# Calculated distance to the site's neighbours, density of states near the Fermi level and substitution energy of platinum-doped crystals

Using the unnamed code at the PBEsol level, we obtain the distance to the site's neighbours, density of states near the Fermi level and substitution energy for 7 platinum-doped crystals. The table below summarizes them.

\begin{tabular}{lrrrrr}
\hline
crystal & crystal structure & defect & mean distance to neighbours (Å) & DOS within 0.4 eV of the Fermi level (states/eV per atom) & substitution energy (eV) \\
\hline
Cr3Ir & Pm-3n & Pt-doped, cell of 32 atoms & 2.588 & 1.353 & 0.181 \\
Nb & bcc & Pt-doped, cell of 32 atoms & 2.826 & 1.266 & -1.799 \\
IrRu & Cm & Pt-doped, cell of 30 atoms & 2.720 & 0.954 & 0.375 \\
Ni3Si & Cu3Au type & Pt-doped, cell of 32 atoms & 2.521 & 0.618 & 0.195 \\
AlNi & CsCl type & Pt-doped, cell of 32 atoms & 2.576 & 0.447 & 0.567 \\
In3Ni2 & P-3m1 & Pt-doped, cell of 30 atoms & 2.803 & 0.341 & -0.606 \\
NbN & NiAs type & Pt-doped, cell of 36 atoms & 2.359 & 0.258 & 5.232 \\
\hline
\end{tabular}

Among these crystals, Pt-doped NbN has the highest substitution energy, 5.232 eV, and Pt-doped Nb the lowest, -1.799 eV. The table shows a general tendency for the distance to the site's neighbours to drop as the substitution energy grows. Compare Pt-doped IrRu with Pt-doped Cr3Ir. The substitution energy of Pt-doped IrRu is higher (0.375 eV against 0.181 eV), while its distance to the site's neighbours is larger (2.720 Å against 2.588 Å). Each defect is neutral, and its energy counts atoms as exchanged with the pure elements.